Volume per atom and density computed for crystals of space group P-3m1 that contain oxygen

Using SIESTA at the LDA level, we obtain the volume per atom and density for 8 crystals of space group P-3m1 that contain oxygen. The table below summarizes them.

```
crystal     volume per atom (Å³)  density (g/cm³)
Ba3Ta2PbO9                 15.28             8.15
Ba3CaRu2O9                 13.21             6.69
In2Ge2O5                   12.95             6.48
Ga2Ge2O5                   11.31             5.95
Y2O3                       12.94             5.79
Al2GaInO6                  10.03             5.54
Ge2As2O5                   12.57             5.51
CaLi2ZrO4                  12.71             3.42
```

The volume per atom and the density largely move together: where the volume per atom is larger, the density is usually higher too. One exception concerns CaLi2ZrO4 and Ga2Ge2O5: CaLi2ZrO4 has the larger volume per atom, 12.71 Å³ compared with 11.31 Å³, but its density, 3.42 g/cm³, is lower than the 5.95 g/cm³ of Ga2Ge2O5. Density follows directly from two quantities: the mean atomic mass and the volume per atom. Dividing the first, in u, by the second, in Å³, and multiplying by 1.6605 yields g/cm³. Among these crystals, Ba3Ta2PbO9 has the highest density, 8.15 g/cm³, and CaLi2ZrO4 the lowest, 3.42 g/cm³.